The following table gives distance to the site's neighbours, substitution energy and density of states near the Fermi level for 16 point defects in crystals that contain germanium. These are calculated values, obtained with GPAW 26.7.0 at the PBE level.

| crystal | crystal structure | defect | mean distance to neighbours (Å) | substitution energy (eV) | DOS within 0.4 eV of the Fermi level (states/eV per atom) |
|---|---|---|---|---|---|
| NaAlGe | P4/nmm | Bi-doped, cell of 24 atoms | 2.903 | 0.39 | 0.18 |
| MoGe2 | I4/mmm | Re-doped, cell of 27 atoms | 2.732 | 0.73 | 0.26 |
| TaSiGe | P3_212 | V-doped, cell of 27 atoms | 2.717 | 0.23 | 0.34 |
| WMoSi2Ge2 | P4mm | Nb-doped, cell of 24 atoms | 2.701 | -0.81 | 0.24 |
| WSiGe | I4mm | Zn-doped, cell of 27 atoms | 2.691 | 0.20 | 0.25 |
| PdIrGe | P-62m | As-doped, cell of 27 atoms | 2.669 | 0.13 | 0.67 |
| W4Si7Ge | Amm2 | Zn-doped, cell of 24 atoms | 2.668 | 0.86 | 0.24 |
| Ge3Sn | P3m1 | As-doped, cell of 36 atoms | 2.650 | 0.00 | 0.16 |
| Ge2Sn | P3m1 | Si-doped, cell of 24 atoms | 2.617 | 0.21 | 0.09 |
| Ca2ZnGe3H2 | Pm | Sr-doped, cell of 32 atoms | 2.538 | -0.12 | 0.07 |
| BeGeAs2 | R3m | Ga-doped, cell of 28 atoms | 2.491 | -0.05 | 0.12 |
| Si6GeC | P3m1 | As-doped, cell of 32 atoms | 2.395 | 0.08 | 0.14 |
| Ge7C | P-43m | O-doped, cell of 32 atoms | 2.341 | -2.29 | 0.21 |
| Si4Ge3C | P-43m | In-doped, cell of 32 atoms | 2.295 | 0.66 | 0.18 |
| SiGe2Sn3 | P3m1 | N-doped, cell of 24 atoms | 2.273 | 1.54 | 0.20 |
| Si2GeSnC2 | I-4m2 | Sb-doped, cell of 30 atoms | 2.174 | 1.07 | 0.13 |

Comparing substitution energy with density of states near the Fermi level across the table shows no obvious pattern.

Only neutral defects are considered. Their energies assume exchange of atoms with the pure elements.